The table below lists the minimum optical phonon frequency, mean nearest-neighbour distance and maximum zone-centre phonon frequency without LO shift of 12 crystals of space group Cm that contain tin, as calculated with SevenNet-0 in SevenNet.

```
crystal     min. optical phonon at Γ (cm⁻¹)  mean nearest-neighbour distance (Å)  max. phonon at Γ, no LO shift (cm⁻¹)
GeSnSb4S8                            -147.2                                2.503                                277.23
MnSnBi2O6                             -62.3                                2.074                                585.09
NaSn2HO5                               37.3                                1.844                               3618.98
Si3Sn6Pb                               37.9                                2.615                                395.97
CdSnO3                                 41.4                                2.115                                606.78
Si5Ge3Sn2                              48.1                                2.449                                410.49
Si3Sn2                                 51.6                                2.481                                435.09
Si5Ge3SnC3                             56.8                                2.052                                725.71
Ni3Sn3Bi                               60.9                                2.634                                190.54
Ba3Al2SnO8                             63.4                                2.055                                717.46
Mg5SnO6                                79.0                                2.013                                611.42
Si10GeSn                               82.3                                2.383                                412.11
```

The mean nearest-neighbour distance ranges from 1.844 Å for NaSn2HO5 to 2.634 Å for Ni3Sn3Bi. Crystals with a higher maximum zone-centre phonon frequency without LO shift mostly have a smaller mean nearest-neighbour distance. An exception is found in Si3Sn6Pb and GeSnSb4S8: Si3Sn6Pb has the higher maximum zone-centre phonon frequency without LO shift of the two (395.97 cm⁻¹ against 277.23 cm⁻¹), yet its mean nearest-neighbour distance is larger than that of GeSnSb4S8 (2.615 Å against 2.503 Å). Negative values in the phonon table denote imaginary frequencies. Such frequencies indicate that the structure is not stable in this form. Whether each of these crystals can actually be made is not established by such calculations. Some are known only on paper.